The table lists the density, shear modulus, maximum zone-centre phonon frequency without LO shift and bulk modulus of 8 crystals that contain molybdenum, calculated with PET-OMAD-S in UPET.

| crystal | structure | density (g/cm³) | shear modulus (GPa) | max. phonon at Γ, no LO shift (cm⁻¹) | bulk modulus (GPa) |
|---|---|---|---|---|---|
| Mo6SnAs | Pm-3 | 10.30 | 115.25 | 259.35 | 230.04 |
| ScTaMo2 | P2/m | 10.34 | 53.99 | 264.38 | 164.89 |
| Nb2PtIrMo4 | Pm | 12.66 | 90.37 | 278.15 | 248.66 |
| TiWMo2Si8 | I-4m2 | 6.69 | 138.15 | 392.18 | 184.82 |
| Ta2MoS8 | Cmmm | 4.36 | 29.90 | 470.38 | 93.89 |
| WMoN2 | Pnnm | 12.94 | 208.12 | 634.63 | 359.91 |
| TiMoN | I-4m2 | 7.48 | 104.33 | 659.89 | 219.71 |
| TaMoN | R3m | 13.00 | 101.13 | 661.47 | 291.73 |

Extremes of density: maximum 13.00 g/cm³ (TaMoN), minimum 4.36 g/cm³ (Ta2MoS8). The table shows a broad positive relation between density and bulk modulus: a higher density usually accompanies a higher bulk modulus. The trend does not hold for ScTaMo2 relative to TiMoN: density 10.34 g/cm³ against 7.48 g/cm³, bulk modulus 164.89 GPa against 219.71 GPa. The crystal with the higher density thus has the lower bulk modulus.